Results table: density and volume per atom of crystals that contain chlorine

Below are 9 crystals that contain chlorine with their density and volume per atom, as calculated using UPET with PET-OMat-S+D3(BJ).

| crystal | structure | density (g/cm³) | volume per atom (Å³) |
|---|---|---|---|
| Al2PBrCl2 | P2/m | 2.492 | 26.183 |
| CaMgCl4 | P2/m | 2.297 | 24.840 |
| LaSCl | P4/nmm | 4.943 | 23.113 |
| Hg2P3Cl | C2/c | 6.721 | 21.805 |
| TiBrCl | P4/nmm | 4.156 | 21.739 |
| NiBrCl | R3m | 4.577 | 21.050 |
| Li4Br3Cl | Pm-3m | 3.380 | 18.601 |
| As2H2C9S2Cl2 | P-1 | 2.479 | 15.560 |
| AlClO | Pmmn | 2.920 | 14.868 |

At the top of the density range sits Hg2P3Cl with 6.721 g/cm³. At the bottom is CaMgCl4 with 2.297 g/cm³. Across these crystals, volume per atom shows no clear dependence on density. Mean atomic mass divided by volume per atom gives the density. The conversion factor from u/Å³ to g/cm³ is 1.6605. Similar density does not guarantee similar volume per atom: Al2PBrCl2 (2.492 g/cm³, 26.183 Å³) and As2H2C9S2Cl2 (2.479 g/cm³, 15.560 Å³) are a case in point.